# Calculated densities of states near the Fermi level of crystals that contain carbon

Below are calculated densities of states near the Fermi level for 9 crystals that contain carbon. The method throughout is PBEsol, and the code is SIESTA 5.4.2. Before these calculations, all structures had been relaxed with r2SCAN. The mean atomic mass is not a calculated result. It follows directly from the formula.

| crystal | structure | DOS within 0.2 eV of the Fermi level (states/eV per atom) | mean atomic mass (u) |
|---|---|---|---|
| TaMoCN | Pmm2 | 0.113 | 76 |
| SiC | Pmma | 0.137 | 20 |
| TaSi3Ge2C2 | Pm | 0.326 | 54 |
| Ta2NbMoC2 | P3m1 | 0.346 | 96 |
| NbSi4C5 | R3m | 0.360 | 27 |
| NbV5C3 | P31m | 0.534 | 43 |
| CaC6 | Pm-3m | 0.537 | 16 |
| Zr4CN2 | I-4m2 | 0.620 | 58 |
| TiMoSiC | R3m | 0.774 | 46 |

No crystal in the table has a density of states near the Fermi level above that of TiMoSiC (0.774 states/eV per atom) or below that of TaMoCN (0.113 states/eV per atom). Plotting the mean atomic mass against the density of states near the Fermi level for this set gives no clear pattern. Averaged over the 3 crystals that contain tantalum, the density of states near the Fermi level is 0.262 states/eV per atom, compared with 0.494 states/eV per atom for the remaining ones.